**Density and mean nearest-neighbour distance of crystals of three elements**

The table gives calculated values for 6 crystals of three elements. It shows the density and mean nearest-neighbour distance. We used PBEsol in GPAW 26.7.0 for all of them.

```
crystal            density (g/cm³)  mean nearest-neighbour distance (Å)
FeCo8S8 (Fm-3m)                5.8                                2.121
ZnBeSe2 (P-4m2)                4.9                                2.296
Cu3TeSe (Pm)                   7.5                                2.499
NaLaCu10 (P6/mmm)              7.5                                2.542
Hg6SeS5 (P3m1)                 7.6                                2.560
ZrGa3Ir4 (Im-3m)              15.1                                2.676
```

There is a trend in the table. Crystals with a higher density tend to have a larger mean nearest-neighbour distance. Compare FeCo8S8 with ZnBeSe2. The density is higher for FeCo8S8 (5.8 g/cm³) than for ZnBeSe2 (4.9 g/cm³). But the mean nearest-neighbour distance of FeCo8S8 (2.121 Å) is smaller than that of ZnBeSe2 (2.296 Å). In the table, the mean nearest-neighbour distance ranges from 2.121 Å for FeCo8S8 to 2.676 Å for ZrGa3Ir4. So ZrGa3Ir4 has the largest mean nearest-neighbour distance and FeCo8S8 the smallest mean nearest-neighbour distance.